### The maximum atomic spin moment and band gap of crystals of three elements

The following table holds results for 7 crystals of three elements, namely their maximum atomic spin moment and band gap. These were computed with PW91 in GPAW. The crystal structures used here were relaxed beforehand with rev-vdW-DF2. The mean atomic mass in the table is not a result of the calculations. It follows directly from the chemical formula.

```
crystal  structure  mean atomic mass (u)  max. spin moment of an atom (μB)  band gap (eV)
NiH2O2       P-3m1                 18.54                             1.630          1.155
CuSn3O4       Fmm2                 60.46                             0.441          0.366
BiFeO3        P4mm                 62.56                             3.668          0.578
NiSnBr6         R3                 82.10                             1.389          1.166
CuPb3O4       I4mm                 93.64                             0.422          0.528
ReMoSe4      P-6m2                 99.67                             0.000          0.000
ReMoTe4      P-6m2                132.09                             0.282          0.000
```

Across most of the table, the crystals with a larger maximum atomic spin moment are also the ones with a larger band gap. One exception is BiFeO3 compared with NiSnBr6: its maximum atomic spin moment is larger, 3.668 μB against 1.389 μB, but its band gap of 0.578 eV is smaller than the 1.166 eV of NiSnBr6. At 3.668 μB, the maximum atomic spin moment of BiFeO3 is the largest in this set, while ReMoSe4 has the smallest maximum atomic spin moment, 0.000 μB.